We calculated the lattice parameter b and mean nearest-neighbour distance of 7 crystals of space group Ama2 with PBE in SIESTA 5.4.2, and the table collects the results. The mean atomic mass was obtained from the chemical formula rather than from the calculations.

```
crystal  mean atomic mass (u)   b (Å)  mean nearest-neighbour distance (Å)
SiGe                       50  11.281                                 2.41
AuPd2Sn                   132  10.277                                 2.80
Ni2CuSn                    75   9.435                                 2.57
Nb2VSn                     89   7.352                                 2.67
TaW                       182   7.337                                 2.67
TaW2Mo                    161   7.245                                 2.64
WMo                       140   7.158                                 2.61
```

The lattice parameter b ranges from 7.158 Å for WMo to 11.281 Å for SiGe. Comparing any two crystals, the one with the higher mean atomic mass usually has the smaller lattice parameter b. The tendency does not hold for TaW and WMo. Although TaW has the higher mean atomic mass, 182 u compared with 140 u, its lattice parameter b of 7.337 Å is larger than the 7.158 Å of WMo. Averaged over the 3 crystals that contain tungsten, the lattice parameter b is 7.247 Å. For the remaining crystals the mean is 9.586 Å.